For 7 crystals of two elements, the density of states near the Fermi level, mean nearest-neighbour distance, maximum zone-centre phonon frequency without LO shift and density given below were calculated with LAK using VASP 6.6.1.

| crystal | DOS within 0.2 eV of the Fermi level (states/eV per atom) | mean nearest-neighbour distance (Å) | max. phonon at Γ, no LO shift (cm⁻¹) | density (g/cm³) |
|---|---|---|---|---|
| TaC (zinc blende) | 0.3 | 2.100 | 614.75 | 11.235 |
| NiSi2 (fluorite) | 0.3 | 2.347 | 340.46 | 4.793 |
| NbC (rock salt) | 0.4 | 2.256 | 492.47 | 7.585 |
| Mg2Sn (antifluorite) | 0.1 | 2.959 | 208.23 | 3.482 |
| WMo (Cmmm) | 0.4 | 2.759 | 234.57 | 14.305 |
| LaB6 (Pm-3m) | 0.1 | 1.869 | 1262.87 | 4.669 |
| CoSi2 (fluorite) | 0.3 | 2.314 | 355.79 | 5.009 |

For all entries, the sequence by maximum zone-centre phonon frequency without LO shift runs exactly opposite to the sequence by mean nearest-neighbour distance. Among the crystals listed, LaB6 has the highest maximum zone-centre phonon frequency without LO shift, at 1262.87 cm⁻¹, and Mg2Sn the lowest maximum zone-centre phonon frequency without LO shift, at 208.23 cm⁻¹.